Computed lattice parameter c, volume per atom, density and lattice parameter b across crystals of space group Amm2 that contain selenium

The table below lists the lattice parameter c, volume per atom, density and lattice parameter b of 10 crystals of space group Amm2 that contain selenium, all calculated with PET-OMat-S+D3(BJ) in UPET.

| crystal | c (Å) | volume per atom (Å³) | density (g/cm³) | b (Å) |
|---|---|---|---|---|
| CdHg3SeS3 | 11.94 | 26.60 | 6.939 | 8.44 |
| ZnCd3TeSe2S | 12.11 | 27.63 | 5.411 | 8.60 |
| ZnCd3Se3S | 11.91 | 26.20 | 5.320 | 8.44 |
| Zn4Te2SeS | 11.57 | 24.51 | 5.317 | 8.23 |
| Cd4TeSeS2 | 12.16 | 28.30 | 5.284 | 8.63 |
| Ta3VSe10 | 11.87 | 31.29 | 5.245 | 8.60 |
| Mg2CdHgSeS3 | 11.50 | 24.68 | 4.515 | 8.29 |
| Cu2SeSO8 | 7.80 | 11.65 | 4.350 | 5.51 |
| Mg2Zn2SeS3 | 11.18 | 21.65 | 3.399 | 7.89 |
| Mg3CdSeS3 | 11.46 | 23.78 | 3.146 | 8.17 |

On the whole, a larger lattice parameter b goes along with a larger lattice parameter c in this set. One pair that goes against the trend is Ta3VSe10 and CdHg3SeS3. The lattice parameter b is 8.60 Å for Ta3VSe10 and 8.44 Å for CdHg3SeS3, while the lattice parameter c is 11.87 Å and 11.94 Å, so the lattice parameter c of Ta3VSe10 is smaller despite its larger lattice parameter b. For the 6 crystals that contain cadmium, the mean lattice parameter c is 11.85 Å. The rest of the table averages 10.61 Å.